### Elastic constant C44, minimum optical phonon frequency and Poisson's ratio of crystals that contain tungsten

The table lists the elastic constant C44, minimum optical phonon frequency and Poisson's ratio of 15 crystals that contain tungsten, calculated with PET-OMAD-S in UPET 0.3.1.

| crystal | C44 (GPa) | min. optical phonon at Γ (cm⁻¹) | Poisson's ratio |
|---|---|---|---|
| RuWN2 (R-3m) | 106.49 | −268 | 0.39 |
| W3As4 (I4/mmm) | 84.42 | 64 | 0.24 |
| TiAlWC (P-6m2) | 127.57 | 67 | 0.23 |
| TiW3C2N2 (P3m1) | 179.01 | 90 | 0.25 |
| Nb2W3 (I4/mmm) | 77.80 | 97 | 0.34 |
| NbAl2W5 (P-4m2) | 93.98 | 107 | 0.28 |
| HfWSiC (R3m) | 6.67 | 114 | 0.44 |
| Ti2WCN2 (P3m1) | 177.84 | 120 | 0.28 |
| ZrW2 (cubic Laves) | 80.25 | 140 | 0.34 |
| WMo2C3 (P-6m2) | 229.68 | 155 | 0.23 |
| TaW2Mo (F-43m) | 91.02 | 165 | 0.33 |
| VWPC (R3m) | 71.98 | 200 | 0.34 |
| WSi2 (I4/mmm) | 168.10 | 258 | 0.19 |
| WSi (WC type) | 194.54 | 350 | 0.31 |
| WC (WC type) | 271.39 | 627 | 0.22 |

On the whole, the Poisson's ratio is lower where the elastic constant C44 is higher. Compare WSi with W3As4. The elastic constant C44 of WSi is higher (194.54 GPa against 84.42 GPa), while its Poisson's ratio is higher (0.31 against 0.24). Of all the crystals listed, HfWSiC has the highest Poisson's ratio (0.44) and WSi2 the lowest (0.19). Negative entries in this phonon table are how imaginary frequencies are listed. When one appears, the structure is not stable in the form given.